Volume per atom and maximum atomic spin moment of crystals of space group Cmmm that contain tin

This entry records volume per atom and maximum atomic spin moment for 10 crystals of space group Cmmm that contain tin. None of the values are measured: each comes from a PBE calculation in VASP.

```json
[
  {"crystal": "MnSnO4", "volume per atom (Å³)": 11.07, "max. spin moment of an atom (μB)": 2.77},
  {"crystal": "Lu3Mn2CoSn6", "volume per atom (Å³)": 21.12, "max. spin moment of an atom (μB)": 2.92},
  {"crystal": "Fe3Co2NiSn6", "volume per atom (Å³)": 17.66, "max. spin moment of an atom (μB)": 2.06},
  {"crystal": "La3Co2Sn7", "volume per atom (Å³)": 24.94, "max. spin moment of an atom (μB)": 0.00},
  {"crystal": "TiCr6Sn6", "volume per atom (Å³)": 17.86, "max. spin moment of an atom (μB)": 2.15},
  {"crystal": "LuCrSn4", "volume per atom (Å³)": 24.48, "max. spin moment of an atom (μB)": 3.06},
  {"crystal": "Li7VSn", "volume per atom (Å³)": 17.78, "max. spin moment of an atom (μB)": 0.00},
  {"crystal": "LuCoSn4", "volume per atom (Å³)": 22.85, "max. spin moment of an atom (μB)": 0.00},
  {"crystal": "Lu3MnFe2Sn6", "volume per atom (Å³)": 21.14, "max. spin moment of an atom (μB)": 2.97},
  {"crystal": "Y3Co2Ge2Sn5", "volume per atom (Å³)": 21.91, "max. spin moment of an atom (μB)": 0.00}
]
```

Sorting by maximum atomic spin moment does not bring the volume per atom into any recognisable order here.

Not all of these crystals need exist outside calculations. Some are purely hypothetical, and these results say nothing about whether they can be made.